The table below lists the elastic constant C12, product of resistivity and mean free path and Debye temperature of 11 crystals of three elements, all calculated with PBE in VASP.

| crystal | structure | C12 (GPa) | resistivity × mean free path (×10⁻¹⁶ Ω m²) | elastic Debye temperature (K) |
|---|---|---|---|---|
| Ti3CN2 | P-3m1 | 136.16 | 7.75 | 936 |
| TiNbB2 | P4/mmm | 180.62 | 9.25 | 678 |
| Al3Ni2Rh | P4/mmm | 125.11 | 10.15 | 498 |
| MgNi3C | Pm-3m | 103.30 | 11.48 | 455 |
| FeCoNi | I4mm | 116.35 | 6.62 | 399 |
| AlCoAg | P3m1 | 102.03 | 10.93 | 311 |
| BaZn2B2 | I4/mmm | 5.71 | 13.58 | 308 |
| MgCuSn | half-Heusler | 41.81 | 11.08 | 302 |
| Ca3GeAs | Pm-3m | 9.33 | 22.58 | 273 |
| LiMgSn | half-Heusler | 26.18 | 11.15 | 223 |
| MnPtAs | half-Heusler | 114.27 | 19.38 | 173 |

Debye temperature and product of resistivity and mean free path broadly run against each other here: a higher Debye temperature usually comes with a smaller product of resistivity and mean free path. TiNbB2 goes against this: its Debye temperature is higher than that of FeCoNi (678 K against 399 K), yet its product of resistivity and mean free path is larger (9.25 ×10⁻¹⁶ Ω m² against 6.62 ×10⁻¹⁶ Ω m²). Of the crystals listed, Ca3GeAs has the largest product of resistivity and mean free path, at 22.58 ×10⁻¹⁶ Ω m², whilst FeCoNi has the smallest, at 6.62 ×10⁻¹⁶ Ω m².